Maximum gap near the Fermi level and maximum atomic spin moment of point defects in crystals that contain chlorine

Using Quantum ESPRESSO and HSE06, the maximum gap near the Fermi level and maximum atomic spin moment were calculated for 8 point defects in crystals that contain chlorine. The results are tabulated below. The crystal structures used here had previously been relaxed with r2SCAN.

```json
[
  {"crystal": "Rb2ZnNiCl6", "crystal structure": "P-3m1", "defect": "Ba-doped, cell of 30 atoms", "max. gap near the Fermi level (eV)": 2.849, "max. spin moment of an atom (μB)": 1.407},
  {"crystal": "Cs3P2Cl9", "crystal structure": "P-3m1", "defect": "P vacancy, cell of 27 atoms", "max. gap near the Fermi level (eV)": 2.408, "max. spin moment of an atom (μB)": 0.316},
  {"crystal": "KFeCl4", "crystal structure": "P2_1/c", "defect": "S-doped, cell of 24 atoms", "max. gap near the Fermi level (eV)": 2.094, "max. spin moment of an atom (μB)": 3.882},
  {"crystal": "CdCl2", "crystal structure": "–", "defect": "Cl vacancy, sheet, cell of 35 atoms", "max. gap near the Fermi level (eV)": 3.031, "max. spin moment of an atom (μB)": 0.063},
  {"crystal": "KCl", "crystal structure": "rock salt", "defect": "Cl vacancy, cell of 31 atoms", "max. gap near the Fermi level (eV)": 4.849, "max. spin moment of an atom (μB)": 0.015},
  {"crystal": "ZrBN2Cl", "crystal structure": "I-4m2", "defect": "O-doped, cell of 25 atoms", "max. gap near the Fermi level (eV)": 3.235, "max. spin moment of an atom (μB)": 0.164},
  {"crystal": "BaCl2", "crystal structure": "fluorite", "defect": "25% K", "max. gap near the Fermi level (eV)": 6.213, "max. spin moment of an atom (μB)": 0.125},
  {"crystal": "CsMgCl3", "crystal structure": "P6_3/mmc", "defect": "Cu interstitial, cell of 31 atoms", "max. gap near the Fermi level (eV)": 3.508, "max. spin moment of an atom (μB)": 0.197}
]
```

The largest maximum atomic spin moment in the table belongs to S-doped KFeCl4 (3.882 μB), and the smallest to the Cl vacancy in KCl (0.015 μB). A larger maximum gap near the Fermi level usually goes with a smaller maximum atomic spin moment in this table. The trend does not hold for the Cu interstitial in CsMgCl3 and the Cl vacancy in CdCl2. Although the maximum gap near the Fermi level of the Cu interstitial in CsMgCl3 is larger (3.508 eV compared with 3.031 eV), its maximum atomic spin moment of 0.197 μB is larger than the 0.063 μB of the Cl vacancy in CdCl2.